Using SevenNet with SevenNet-l3i5, I calculated the mean nearest-neighbour distance and surface energy of 8 films with (001) faces, as listed below.

| crystal | crystal structure | film | mean nearest-neighbour distance (Å) | surface energy (J/m²) |
|---|---|---|---|---|
| PdPtTe4(001) | P2_1/c | 13.3 Å | 2.725 | 0.14 |
| W(001) | bcc | 9.5 Å | 2.691 | 5.69 |
| NiSi(001) | Pnma | 8.5 Å | 2.284 | 1.65 |
| SiO2(001) | P4_12_12 | 12.4 Å | 1.605 | 1.90 |
| CoNiSiGe(001) | P2_1 | 4.5 Å | 2.345 | 0.90 |
| TlBr(001) | rock salt | 6.8 Å | 3.132 | 0.05 |
| NbC(001) | rock salt | 17.9 Å | 2.190 | 1.58 |
| CaSe(001) | rock salt | 11.9 Å | 2.944 | 0.35 |

There was a general tendency for a higher surface energy to go with a smaller mean nearest-neighbour distance. This did not hold for W(001) compared with NbC(001). With a higher surface energy of 5.69 J/m² against 1.58 J/m², W(001) still had a larger mean nearest-neighbour distance, 2.691 Å against 2.190 Å. W(001) had the highest surface energy in the table (5.69 J/m²), and TlBr(001) had the lowest surface energy (0.05 J/m²).